# Calculated Young's modulus, formation energy, volume per atom and Poisson's ratio for crystals of space group Cm

This table gathers calculated Young's modulus, formation energy, volume per atom and Poisson's ratio for 13 crystals of space group Cm. The calculations were done in UPET 0.3.1 with PET-MAD-S 1.6.

```
crystal         Young's modulus (GPa)  formation energy (eV/atom)  volume per atom (Å³)  Poisson's ratio
HfTiCN                            406                      -1.556                 11.02             0.20
Zr4HfV2N7                         314                      -1.693                 11.17             0.27
Nb3AsP2                           244                      -1.003                 16.50             0.25
Al2GaAsN2                         201                      -0.773                 13.83             0.26
HfSnC2                            151                       0.126                 15.89             0.33
ZrSi3Ge4                          122                       0.005                 18.80             0.24
Si7Ge4Sn                          113                       0.042                 22.05             0.25
Al8As5P3                          106                      -0.655                 22.00             0.25
Al4As3P                           104                      -0.641                 22.31             0.25
Al5Sb2P3                           95                      -0.484                 23.76             0.26
Mg10Al3Tl                          61                      -0.014                 21.56             0.28
Zn3Cd5Te2Se2S4                     51                      -0.751                 26.09             0.34
Li4GeCS6                           30                      -0.780                 19.95             0.32
```

HfTiCN has the highest Young's modulus here, 406 GPa, while Li4GeCS6 has the lowest Young's modulus, 30 GPa. Crystals with a higher Young's modulus mostly have a smaller volume per atom. The tendency does not hold everywhere. Compare Al4As3P and Li4GeCS6: the Young's modulus is 104 GPa for Al4As3P and 30 GPa for Li4GeCS6, while the volume per atom is 22.31 Å³ for Al4As3P and 19.95 Å³ for Li4GeCS6, so the volume per atom of Al4As3P is larger. Taking only the 3 crystals that contain nitrogen, we get a mean Young's modulus of 307 GPa. The other crystals give 108 GPa.